Collected below are the density of states near the Fermi level and net spin moment per atom of 10 crystals that contain vanadium, obtained from LDA calculations carried out with CP2K. The structures used here are those obtained from a preceding relaxation with PBEsol. The column for mean atomic mass stands apart from the others, being derived from the formula rather than calculated.

```json
[
  {"crystal": "VCrS4 (Cmmm)", "mean atomic mass (u)": 39, "DOS within 0.2 eV of the Fermi level (states/eV per atom)": 1.141, "net moment per atom (μB)": 0.00},
  {"crystal": "LaVO3 (cubic perovskite)", "mean atomic mass (u)": 48, "DOS within 0.2 eV of the Fermi level (states/eV per atom)": 0.532, "net moment per atom (μB)": 0.11},
  {"crystal": "VMnAl2B2 (Amm2)", "mean atomic mass (u)": 30, "DOS within 0.2 eV of the Fermi level (states/eV per atom)": 0.400, "net moment per atom (μB)": 0.14},
  {"crystal": "TiVO4 (Cmmm)", "mean atomic mass (u)": 27, "DOS within 0.2 eV of the Fermi level (states/eV per atom)": 0.473, "net moment per atom (μB)": 0.17},
  {"crystal": "TiVFe2 (P4/mmm)", "mean atomic mass (u)": 53, "DOS within 0.2 eV of the Fermi level (states/eV per atom)": 0.923, "net moment per atom (μB)": 0.18},
  {"crystal": "V3P2Se3 (P-62m)", "mean atomic mass (u)": 56, "DOS within 0.2 eV of the Fermi level (states/eV per atom)": 0.853, "net moment per atom (μB)": 0.26},
  {"crystal": "VNiSi (half-Heusler)", "mean atomic mass (u)": 46, "DOS within 0.2 eV of the Fermi level (states/eV per atom)": 1.343, "net moment per atom (μB)": 0.30},
  {"crystal": "VGe3 (Pm-3n)", "mean atomic mass (u)": 67, "DOS within 0.2 eV of the Fermi level (states/eV per atom)": 0.560, "net moment per atom (μB)": 0.38},
  {"crystal": "V2In3As3 (R32)", "mean atomic mass (u)": 84, "DOS within 0.2 eV of the Fermi level (states/eV per atom)": 0.527, "net moment per atom (μB)": 0.54},
  {"crystal": "VFe4 (Fmmm)", "mean atomic mass (u)": 55, "DOS within 0.2 eV of the Fermi level (states/eV per atom)": 0.763, "net moment per atom (μB)": 1.64}
]
```

No crystal in the table exceeds VFe4 in net spin moment per atom (1.64 μB), and none falls below VCrS4 (0.00 μB). A higher mean atomic mass generally goes along with a larger net spin moment per atom in this table. A comparison of VCrS4 with TiVO4 runs the other way. With 39 u against 27 u, the mean atomic mass of VCrS4 is higher, while its net spin moment per atom, 0.00 μB against 0.17 μB, is smaller. In the case of TiVFe2 and VNiSi, the trend fails as well. With 53 u, the mean atomic mass of TiVFe2 is higher than that of VNiSi (46 u), whereas the net spin moment per atom of TiVFe2, at 0.18 μB, is smaller than the 0.30 μB of VNiSi.